**Volume per atom and density in crystals of space group P4/mmm that contain oxygen**

This table gives calculated values of the volume per atom and density for 13 crystals of space group P4/mmm that contain oxygen. The calculations were carried out with PBE in the unnamed code. The mean atomic mass is not a result of the calculations. It follows directly from the chemical formula.

| crystal | mean atomic mass (u) | volume per atom (Å³) | density (g/cm³) |
|---|---|---|---|
| B2N3O | 13.27 | 8.5 | 2.60 |
| Na2Al2O | 23.19 | 21.9 | 1.76 |
| SrVHO2 | 34.31 | 11.5 | 4.95 |
| MgZn5O6 | 37.27 | 10.1 | 6.14 |
| Zn2GaO2 | 46.50 | 15.9 | 4.87 |
| ZnCd5O6 | 60.29 | 13.1 | 7.67 |
| Y3NbO2 | 65.27 | 25.0 | 4.34 |
| NaHfO | 72.49 | 17.9 | 6.71 |
| Zn2Sb3O2 | 75.43 | 23.5 | 5.32 |
| Sn2PbO2 | 95.32 | 22.4 | 7.07 |
| Bi2TeO3 | 98.93 | 19.4 | 8.45 |
| CdBi3O | 151.07 | 28.2 | 8.88 |
| Ta3PbO | 153.21 | 27.1 | 9.38 |

The highest density in the table belongs to Ta3PbO (9.38 g/cm³), while Na2Al2O has the lowest (1.76 g/cm³). Crystals with a higher density tend to have a higher mean atomic mass as well, although the relation is not strict.

The comparison of MgZn5O6 with Y3NbO2 runs against this pattern. Although MgZn5O6 has a higher density (6.14 g/cm³ versus 4.34 g/cm³), its mean atomic mass of 37.27 u is lower than that of Y3NbO2 (65.27 u). The lower density of Y3NbO2 compared with MgZn5O6 comes from the space its atoms occupy. The volume per atom is 25.0 Å³ for Y3NbO2 and 10.1 Å³ for MgZn5O6, which outweighs the heavier atoms of Y3NbO2. The same kind of departure appears when ZnCd5O6 is compared with Zn2Sb3O2. At 7.67 g/cm³, the density of ZnCd5O6 is higher than that of Zn2Sb3O2, which is 5.32 g/cm³, but the mean atomic mass of ZnCd5O6, at 60.29 u, is lower than the value of 75.43 u for Zn2Sb3O2. The atoms of Zn2Sb3O2 occupy more room than those of ZnCd5O6, at 23.5 Å³ against 13.1 Å³ per atom. This is why Zn2Sb3O2 is less dense even though its atoms are heavier.